Each row of the table is one of 18 crystals of space group I4_1/a, and the columns give its band gap and density. The numbers were calculated in Quantum ESPRESSO with PBEsol.

```
crystal  band gap (eV)  density (g/cm³)
SrWO4            4.382             6.45
LaAsO4           4.124             5.87
BaMoO4           4.050             5.00
SrMoO4           3.709             4.78
CaMoO4           3.361             4.35
NaTcO4           2.883             3.72
KIO4             2.341             3.73
Li4NF            2.228             1.75
Li4HN            1.935             1.25
NaIO4            1.855             4.21
CaAu2O4          1.700             9.19
SrAu2O4          1.609             9.34
LiIO4            1.585             4.52
InAsO4           1.464             6.45
GeSnO4           1.224             6.80
CaNi2O4          0.000             4.95
KRuO4            0.000             3.40
NbS2             0.000             4.39
```

Within this set, there is no clear link between density and band gap.